# Antimony-doped crystals: distance to the site's neighbours, change in volume per atom and substitution energy

Below are PBEsol results for 6 antimony-doped crystals. The calculations were run in the unnamed plane-wave code and give the distance to the site's neighbours, change in volume per atom and substitution energy of each crystal.

```
crystal    crystal structure                                                                 defect  mean distance to neighbours (Å)  change in volume (%)  substitution energy (eV)
HfNi2Si2              I4/mmm                                             Sb-doped, cell of 25 atoms                             2.44                 3.259                     1.975
ZnCu2SiS4             Pmn2_1                                             Sb-doped, cell of 32 atoms                             2.51                 3.287                     2.506
Cu3AsSe4               I-42m                                             Sb-doped, cell of 32 atoms                             2.55                 1.063                     0.796
Ga2S3                     Cc                                             Sb-doped, cell of 40 atoms                             2.60                 1.814                     2.300
HgTe                  P3_221  Sb-doped, +2.25% biaxial strain in the (0001) plane, cell of 24 atoms                             2.71                −0.854                     0.628
CaAu2Ge2              I4/mmm                                             Sb-doped, cell of 25 atoms                             2.78                 2.282                     0.196
```

Distance to the site's neighbours and substitution energy tend to move in opposite directions. Where the distance to the site's neighbours is larger, the substitution energy is usually lower. The trend does not hold for Sb-doped ZnCu2SiS4 and Sb-doped HfNi2Si2. Sb-doped ZnCu2SiS4 has a larger distance to the site's neighbours than Sb-doped HfNi2Si2 (2.51 Å and 2.44 Å). Its substitution energy of 2.506 eV is still higher than the 1.975 eV of Sb-doped HfNi2Si2. The distance to the site's neighbours of Sb-doped CaAu2Ge2 is the largest in this set, at 2.78 Å. At the other end, Sb-doped HfNi2Si2 has a distance to the site's neighbours of 2.44 Å.